The table lists maximum zone-centre phonon frequency without LO shift, shear modulus and density for 10 crystals of space group Pmc2_1, calculated with SevenNet-l3i5 in SevenNet.

```
crystal     max. phonon at Γ, no LO shift (cm⁻¹)  shear modulus (GPa)  density (g/cm³)
Mg3NiSi2O8                                 929.6                   71             3.53
Ti2GaSi                                    385.1                   67             5.07
PdRuSi2                                    389.0                   55             7.59
NaInSnO4                                   597.3                   48             5.79
CoNiSiGe                                   379.1                   44             7.15
YVSi2                                      423.3                   42             4.54
GaNi2Bi                                    255.5                   23             9.84
GaAlSb2                                    259.7                   18             4.70
Pt4SiGe                                    383.0                   16            15.71
ZnCuSe2                                    203.0                   13             5.38
```

Crystals with a higher shear modulus tend to have a higher maximum zone-centre phonon frequency without LO shift. Against the trend, Ti2GaSi, although its shear modulus (67 GPa) is higher than that of NaInSnO4 (48 GPa), has a maximum zone-centre phonon frequency without LO shift of 385.1 cm⁻¹, which is lower than the 597.3 cm⁻¹ of NaInSnO4.